Distance to the site's neighbours and substitution energy for a set of hafnium-doped crystals

Listed: distance to the site's neighbours and substitution energy of 14 hafnium-doped crystals, computed with PET-OMat-S in UPET 0.3.1.

| crystal | crystal structure | defect | mean distance to neighbours (Å) | substitution energy (eV) |
|---|---|---|---|---|
| Y2Si2O7 | C2/m | Hf-doped, cell of 33 atoms | 2.1057 | 1.343 |
| Ce2YO3 | P-3m1 | Hf-doped, cell of 24 atoms | 2.2075 | 1.292 |
| CdTe | zinc blende | Hf-doped, cell of 32 atoms | 2.7859 | 1.023 |
| LuNiSb | half-Heusler | Hf-doped, cell of 24 atoms | 2.6145 | 0.697 |
| ZrTe | NiAs type | Hf-doped, cell of 36 atoms | 2.9281 | 0.539 |
| TaW2Si6 | C2/m | Hf-doped, cell of 45 atoms | 2.7172 | 0.382 |
| TiC | rock salt | Hf-doped, cell of 32 atoms | 2.2286 | 0.136 |
| Sc5In2N7 | C2/m | Hf-doped, cell of 28 atoms | 2.2248 | 0.111 |
| TiSi | Pnma | Hf-doped, cell of 32 atoms | 2.6886 | 0.057 |
| Ti7Nb3Si6 | P-62m | Hf-doped, cell of 32 atoms | 3.0481 | -0.077 |
| Nb3Pt | Pm-3n | Hf-doped, cell of 32 atoms | 3.0418 | -0.166 |
| Sc2InN3 | P-3m1 | Hf-doped, cell of 36 atoms | 2.2269 | -0.291 |
| ZrO2 | rutile | Hf-doped, cell of 24 atoms | 2.0996 | -0.388 |
| Mo | bcc | Hf-doped, cell of 32 atoms | 2.7914 | -0.434 |

Hf-doped Y2Si2O7 has the highest substitution energy in the table, at 1.343 eV. Hf-doped Mo has the lowest, at -0.434 eV. No consistent trend links the substitution energy to the distance to the site's neighbours across these crystals. The 3 crystals that contain oxygen have a mean substitution energy of 0.749 eV, the others a mean of 0.180 eV. Only neutral defects are treated, and their energies refer to atoms exchanged with the pure elements.